# Density of states near the Fermi level and defect formation energy results for point defects in crystals that contain cadmium

This record gives calculated density of states near the Fermi level and defect formation energy for 13 point defects in crystals that contain cadmium. The calculations were run in GPAW with PBEsol.

```
crystal     crystal structure                                             defect  DOS within 0.4 eV of the Fermi level (states/eV per atom)  defect formation energy (eV)
Zr5CdPb3             P6_3/mcm                       Cd vacancy, cell of 35 atoms                                                       0.78                           0.9
SrCd                CsCl type                   N interstitial, cell of 33 atoms                                                       0.71                          -0.3
CaCd3O4                P4/mmm         Cd vacancy (site 2 of 2), cell of 31 atoms                                                       0.43                           4.1
CdAuSn2                 P-3m1                Au-on-Sn antisite, cell of 36 atoms                                                       0.37                           0.3
YCdPt                    I4mm                   C interstitial, cell of 28 atoms                                                       0.34                           1.9
CdSnAsP                   R3m                       Cd vacancy, cell of 27 atoms                                                       0.29                           1.3
CdAu                     R-3m                Cd-on-Au antisite, cell of 32 atoms                                                       0.28                           0.3
CdSnTe2                  R-3m                  Sn interstitial, cell of 29 atoms                                                       0.28                           1.6
In2CdSnO4                Pmm2                Sn-on-Cd antisite, cell of 32 atoms                                                       0.21                           0.0
Li2CdGe2Sn                R3m                Ge-on-Sn antisite, cell of 24 atoms                                                       0.20                           0.3
Cd2AsBr                  P3m1                       Br vacancy, cell of 35 atoms                                                       0.16                           2.5
CdPbTe2                  R-3m                Pb-on-Cd antisite, cell of 28 atoms                                                       0.15                          -0.2
SrCd2SbP                 P3m1  Sb-on-Cd antisite (4-fold site), cell of 30 atoms                                                       0.14                           1.8
```

Sorting the entries by defect formation energy did not bring any order into the density of states near the Fermi level. The highest density of states near the Fermi level in the table belonged to the Cd vacancy in Zr5CdPb3, at 0.78 states/eV per atom, and the lowest to the Sb-on-Cd antisite in SrCd2SbP, at 0.14 states/eV per atom.